12 crystals of space group P31m were calculated with PET-OMAD-S in UPET 0.3.1. The table gives their density, Poisson's ratio and bulk modulus. The calculations leave open whether all of these crystals can be made. A few exist only on paper.

| crystal | density (g/cm³) | Poisson's ratio | bulk modulus (GPa) |
|---|---|---|---|
| Al6AsP2N3 | 3.084 | 0.32 | 111.9 |
| Al6PN5 | 3.099 | 0.27 | 166.8 |
| Ca6Sb3Br2Cl | 3.253 | 0.37 | 30.0 |
| Mg5ZnTe6 | 4.064 | 0.35 | 36.3 |
| Al3Ga3As5N | 4.672 | 0.27 | 77.9 |
| Al2Ga3InSb6 | 5.171 | 0.28 | 48.6 |
| SiGe6Sn5 | 5.396 | 0.29 | 52.3 |
| Sr3Zn6SbAs5 | 5.647 | 0.27 | 56.2 |
| Ga6PN5 | 5.710 | 0.26 | 155.5 |
| In6PN5 | 6.479 | 0.33 | 115.3 |
| Cd3Hg3Te2SeS3 | 6.630 | 0.37 | 48.9 |
| CdHg5Te6 | 7.533 | 0.37 | 38.4 |

Crystals with a higher bulk modulus mostly have a lower Poisson's ratio. In6PN5 and Al2Ga3InSb6 go against this: In6PN5 has the higher bulk modulus (115.3 GPa against 48.6 GPa), yet its Poisson's ratio is higher, 0.33 against 0.28.

The same holds for Al6AsP2N3 and Sr3Zn6SbAs5. With 111.9 GPa, Al6AsP2N3 has a higher bulk modulus than Sr3Zn6SbAs5 at 56.2 GPa, but its Poisson's ratio of 0.32 is higher than the value of 0.27 found for Sr3Zn6SbAs5. Mean Poisson's ratio: 0.36 for the 3 entries that contain tellurium, 0.30 for the rest. Al2Ga3InSb6 and Cd3Hg3Te2SeS3 have nearly the same bulk modulus, 48.6 GPa and 48.9 GPa, but clearly different Poisson's ratios, 0.28 and 0.37.